Calculated density of states near the Fermi level, Fermi velocity and volume per atom of crystals that contain ruthenium

Calculations with r2SCAN in VASP supplied the density of states near the Fermi level, Fermi velocity and volume per atom shown below for 14 crystals that contain ruthenium. The column of mean atomic mass is fixed by the formula of each crystal and is not a computed result.

```json
[
  {"crystal": "NiCuRu (Imm2)", "mean atomic mass (u)": 74.44, "DOS within 0.2 eV of the Fermi level (states/eV per atom)": 1.39, "mean Fermi velocity (×10⁵ m/s)": 2.130, "volume per atom (Å³)": 12.0},
  {"crystal": "Al2CuRu (P4/mmm)", "mean atomic mass (u)": 54.64, "DOS within 0.2 eV of the Fermi level (states/eV per atom)": 0.28, "mean Fermi velocity (×10⁵ m/s)": 6.971, "volume per atom (Å³)": 13.1},
  {"crystal": "LiGa2Ru (Heusler)", "mean atomic mass (u)": 61.86, "DOS within 0.2 eV of the Fermi level (states/eV per atom)": 0.39, "mean Fermi velocity (×10⁵ m/s)": 7.402, "volume per atom (Å³)": 13.5},
  {"crystal": "GaRu3 (I4/mmm)", "mean atomic mass (u)": 93.23, "DOS within 0.2 eV of the Fermi level (states/eV per atom)": 1.11, "mean Fermi velocity (×10⁵ m/s)": 3.697, "volume per atom (Å³)": 13.7},
  {"crystal": "V2RuW (Heusler)", "mean atomic mass (u)": 96.70, "DOS within 0.2 eV of the Fermi level (states/eV per atom)": 0.42, "mean Fermi velocity (×10⁵ m/s)": 3.168, "volume per atom (Å³)": 13.9},
  {"crystal": "PdRu (R-3m)", "mean atomic mass (u)": 103.75, "DOS within 0.2 eV of the Fermi level (states/eV per atom)": 1.33, "mean Fermi velocity (×10⁵ m/s)": 4.046, "volume per atom (Å³)": 14.2},
  {"crystal": "RuMo (WC type)", "mean atomic mass (u)": 98.51, "DOS within 0.2 eV of the Fermi level (states/eV per atom)": 0.84, "mean Fermi velocity (×10⁵ m/s)": 5.291, "volume per atom (Å³)": 14.6},
  {"crystal": "Al2Ru (P-3m1)", "mean atomic mass (u)": 51.68, "DOS within 0.2 eV of the Fermi level (states/eV per atom)": 0.52, "mean Fermi velocity (×10⁵ m/s)": 5.846, "volume per atom (Å³)": 14.7},
  {"crystal": "RuW (R-3m)", "mean atomic mass (u)": 142.45, "DOS within 0.2 eV of the Fermi level (states/eV per atom)": 0.90, "mean Fermi velocity (×10⁵ m/s)": 5.752, "volume per atom (Å³)": 14.9},
  {"crystal": "RuWMo2 (Heusler)", "mean atomic mass (u)": 119.20, "DOS within 0.2 eV of the Fermi level (states/eV per atom)": 1.13, "mean Fermi velocity (×10⁵ m/s)": 4.021, "volume per atom (Å³)": 15.3},
  {"crystal": "TaRuWMo (F-43m)", "mean atomic mass (u)": 140.45, "DOS within 0.2 eV of the Fermi level (states/eV per atom)": 0.70, "mean Fermi velocity (×10⁵ m/s)": 4.097, "volume per atom (Å³)": 15.7},
  {"crystal": "RuAs (NiAs type)", "mean atomic mass (u)": 88.00, "DOS within 0.2 eV of the Fermi level (states/eV per atom)": 0.66, "mean Fermi velocity (×10⁵ m/s)": 4.791, "volume per atom (Å³)": 15.9},
  {"crystal": "Ta3Ru (P4/mmm)", "mean atomic mass (u)": 160.98, "DOS within 0.2 eV of the Fermi level (states/eV per atom)": 0.38, "mean Fermi velocity (×10⁵ m/s)": 5.881, "volume per atom (Å³)": 16.9},
  {"crystal": "RuAs (wurtzite)", "mean atomic mass (u)": 88.00, "DOS within 0.2 eV of the Fermi level (states/eV per atom)": 0.57, "mean Fermi velocity (×10⁵ m/s)": 5.232, "volume per atom (Å³)": 20.1}
]
```

The Fermi velocity ranges from 2.130 ×10⁵ m/s for NiCuRu to 7.402 ×10⁵ m/s for LiGa2Ru. There is a general tendency for the density of states near the Fermi level to be lower in crystals with a higher Fermi velocity. The tendency does not hold for RuW and V2RuW. With a Fermi velocity of 5.752 ×10⁵ m/s, RuW exceeds V2RuW (3.168 ×10⁵ m/s), while its density of states near the Fermi level of 0.90 states/eV per atom is higher than the 0.42 states/eV per atom of V2RuW. With a Fermi velocity of 4.046 ×10⁵ m/s, PdRu nearly matches TaRuWMo (4.097 ×10⁵ m/s). Its density of states near the Fermi level of 1.33 states/eV per atom, however, is clearly different from the 0.70 states/eV per atom of TaRuWMo.